Below are 9 films that contain manganese. Their work function, density of states near the Fermi level and net spin moment per atom come from PBEsol calculations run in VASP 6.6.1.

```
crystal             crystal structure                     film  work function (eV)  DOS within 0.2 eV of the Fermi level (states/eV per atom)  net moment per atom (μB)
MnCo2WP2(100)                  Pmn2_1                    3.5 Å                 4.8                                                      0.839                     0.580
Mn5Zn2Al3Co10(110)                  –  10 Å, Zn at the surface                 4.8                                                      1.029                     1.045
MnNi3(311)                 Cu3Au type                    4.2 Å                 4.8                                                      1.243                     1.336
MnZn2Au(110)                   P4/mmm                    7.8 Å                 4.7                                                      0.582                     0.810
LaMn2Si2(101)                  I4/mmm                   11.1 Å                 4.6                                                      0.786                     0.842
MnCoSi(001)                      Pnma                    6.8 Å                 4.4                                                      0.875                     1.235
MnFe2Ni2(110)                       –   8 Å, Mn at the surface                 4.3                                                      1.094                     2.067
ThMn2Ge2(100)                  I4/mmm                    4.0 Å                 4.2                                                      1.032                     0.861
VMn2CrAs4(010)                      –   12 Å, V at the surface                 3.7                                                      0.880                     0.794
```

The net spin moment per atom is largest for MnFe2Ni2(110) (2.067 μB) and smallest for MnCo2WP2(100) (0.580 μB). Sorting by density of states near the Fermi level roughly sorts by net spin moment per atom as well, in the same direction. This does not hold for MnCo2WP2(100) against MnZn2Au(110). With 0.839 states/eV per atom its density of states near the Fermi level is higher than the 0.582 states/eV per atom of MnZn2Au(110), but its net spin moment per atom is smaller: 0.580 μB compared with 0.810 μB.